**Table of substitution energy and density of states near the Fermi level for tellurium-doped crystals**

Calculations with PBEsol in Quantum ESPRESSO 7.5 gave the substitution energy and density of states near the Fermi level of 8 tellurium-doped crystals, which are collected in this table.

| crystal | crystal structure | defect | substitution energy (eV) | DOS within 0.4 eV of the Fermi level (states/eV per atom) |
|---|---|---|---|---|
| Nb4CoP | P4/mcc | Te-doped, cell of 24 atoms | 3.3 | 0.9 |
| ZrWCS | P-6m2 | Te-doped, cell of 32 atoms | 2.8 | 0.4 |
| Hf2S | P6_3/mmc | Te-doped, cell of 24 atoms | 2.8 | 0.5 |
| ZrTiSeC | R3m | Te-doped, cell of 28 atoms | 1.6 | 0.4 |
| AlIn2SbP2 | P3m1 | Te-doped, cell of 24 atoms | 0.8 | 0.2 |
| SrAg4SbAs | R3m | Te-doped, cell of 28 atoms | 0.0 | 0.2 |
| Hg2AsI | R3m | Te-doped, cell of 28 atoms | -0.1 | 0.2 |
| In2SbAs | R3m | Te-doped, cell of 28 atoms | -0.1 | 0.1 |

The highest density of states near the Fermi level in the table, 0.9 states/eV per atom, was found for Te-doped Nb4CoP. The lowest, 0.1 states/eV per atom, was found for Te-doped In2SbAs. The substitution energy tended to follow the density of states near the Fermi level. Crystals whose density of states near the Fermi level was higher generally showed a higher substitution energy. Splitting the table into the 3 crystals that contain arsenic and the rest gave mean densities of states near the Fermi level of 0.2 states/eV per atom and 0.5 states/eV per atom.

All defects were taken as neutral, with energies referred to atoms exchanged with the pure elements.